We calculated the substitution energy and distance to the site's neighbours of 8 point defects in crystals that contain molybdenum with HSE06, using the unnamed plane-wave code, and collect the values below.

```
crystal   crystal structure                      defect  substitution energy (eV)  mean distance to neighbours (Å)
Al5Mo                  R-3c  Si-doped, cell of 48 atoms                      0.77                             2.76
Al2WMo5               P-4m2  Ti-doped, cell of 32 atoms                     −0.70                             2.86
CaMoO4               I4_1/a  Sc-doped, cell of 48 atoms                      0.76                             2.29
Al3Ru4Mo             I4/mmm  Ir-doped, cell of 32 atoms                     −0.68                             2.62
Mo3Te4                  R-3  Cr-doped, cell of 28 atoms                      1.37                             2.66
Nb4WMo3              P4/mmm  Cr-doped, cell of 32 atoms                      1.58                             2.74
MoP2                 Cmc2_1  Zr-doped, cell of 36 atoms                     −0.26                             2.58
Mo3Ge                 Pm-3n   W-doped, cell of 32 atoms                      0.44                             2.85
```

The substitution energy spans from −0.70 eV for Ti-doped Al2WMo5 to 1.58 eV for Cr-doped Nb4WMo3. The distance to the site's neighbours and the substitution energy show no clear relation in this table.

Each defect is neutral, and its energy assumes atoms are exchanged with the pure elements.